For each of 14 crystals of space group Pm the table gives mean nearest-neighbour distance, density of states near the Fermi level and formation energy from PW91 calculations run in SIESTA 5.4.2.

| crystal | mean nearest-neighbour distance (Å) | DOS within 0.2 eV of the Fermi level (states/eV per atom) | formation energy (eV/atom) |
|---|---|---|---|
| Co2Ni2Si3Ge | 2.30 | 0.37 | -0.416 |
| Ni4Si3Ge | 2.31 | 0.31 | -0.412 |
| CoNi2PtSi4 | 2.32 | 0.28 | -0.524 |
| CoNi2IrSi4 | 2.32 | 0.36 | -0.530 |
| Ni2Pt2Si3Ge | 2.36 | 0.34 | -0.503 |
| Ni2Pd2Si3Ge | 2.37 | 0.32 | -0.419 |
| Ni2Ir2Si3Ge | 2.38 | 0.32 | -0.494 |
| Ni2Pd2SiGe3 | 2.40 | 0.35 | -0.342 |
| NiPd2PtSi4 | 2.41 | 0.28 | -0.504 |
| NiPt3Si3Ge | 2.41 | 0.30 | -0.525 |
| TiCo2IrSi4 | 2.42 | 0.73 | -0.393 |
| TiPd2IrSi4 | 2.50 | 0.30 | -0.460 |
| Nb2PtIrMo4 | 2.58 | 1.16 | -0.215 |
| Pt2Te3Se | 2.68 | 0.40 | -0.273 |

Of all entries, Nb2PtIrMo4 reaches the highest formation energy, -0.215 eV/atom, while CoNi2IrSi4 has the lowest formation energy, -0.530 eV/atom. A higher density of states near the Fermi level generally goes with a higher formation energy here, though not in every case. Not every pair fits. Although the density of states near the Fermi level of CoNi2IrSi4 is higher than that of TiPd2IrSi4 (0.36 states/eV per atom, 0.30 states/eV per atom), its formation energy, -0.530 eV/atom, is lower than the -0.460 eV/atom of TiPd2IrSi4. Averaged over the 10 crystals that contain nickel, the formation energy is -0.467 eV/atom, against -0.335 eV/atom for the rest.